Results for crystals of space group P-62m that contain germanium: lattice parameter a, elastic constant C44 and formation energy

Each of the 7 crystals of space group P-62m that contain germanium below is given with its lattice parameter a, elastic constant C44 and formation energy. These were calculated with PET-OMat-S in UPET 0.3.1.

\begin{tabular}{lrrr}
\hline
crystal & a (Å) & C44 (GPa) & formation energy (eV/atom) \\
\hline
Hf3Co3SiGe2 & 6.408 & 113 & -0.687 \\
Zr3Co3SiGe2 & 6.457 & 111 & -0.714 \\
Ti3Ni3SiGe2 & 6.199 & 107 & -0.690 \\
Ti3Co3SiGe2 & 6.190 & 104 & -0.674 \\
Pd6Si2Ge & 6.566 & 80 & -0.616 \\
FeMoGe & 6.127 & 80 & -0.047 \\
Cs3NbAl2Ge3 & 7.641 & 9 & 0.161 \\
\hline
\end{tabular}

A higher elastic constant C44 goes with a lower formation energy in most cases here. One exception is Hf3Co3SiGe2 against Zr3Co3SiGe2. Hf3Co3SiGe2 has the higher elastic constant C44 (113 GPa against 111 GPa), but its formation energy is higher: −0.687 eV/atom against −0.714 eV/atom. Along Ti3Co3SiGe2 104 GPa, Zr3Co3SiGe2 111 GPa, Hf3Co3SiGe2 113 GPa, one element is replaced by the next one down its group. The elastic constant C44 goes up each time. At 113 GPa, the elastic constant C44 of Hf3Co3SiGe2 is the highest here. The elastic constant C44 of Cs3NbAl2Ge3, 9 GPa, is the lowest. Crystals that contain cobalt, 3 of them, have a mean elastic constant C44 of 109 GPa. The remaining ones have a mean of 69 GPa.